Minimum direct gaps of crystals that contain oxygen

For 7 crystals that contain oxygen, the minimum direct gaps listed here come from calculations with HSE06, carried out in VASP 6.6.1. These calculations started from structures already relaxed with PBE. The mean atomic mass shown alongside follows from the formula alone and is not a calculated result.

```
crystal,structure,minimum direct gap (eV),mean atomic mass (u)
Ta2Pb2O7,Fd-3m,2.619,80.75
RbAgO,I4/mmm,2.778,69.78
AlInO3,R3c,3.869,37.96
Ta2O5,Pbam,4.367,63.13
LaCrO3,R-3c,4.421,47.78
MgTi2O5,Cmcm,4.477,25.00
ScGaO3,R-3,6.133,32.54
```

The minimum direct gap spans a range from 2.619 eV for Ta2Pb2O7 up to 6.133 eV for ScGaO3. As a rule, crystals with a higher mean atomic mass here have a smaller minimum direct gap, though the pattern is not without exceptions. The comparison between Ta2O5 and AlInO3 breaks the pattern. The mean atomic mass is 63.13 u for Ta2O5 and 37.96 u for AlInO3, but the minimum direct gap of Ta2O5, 4.367 eV, is larger than the 3.869 eV found for AlInO3.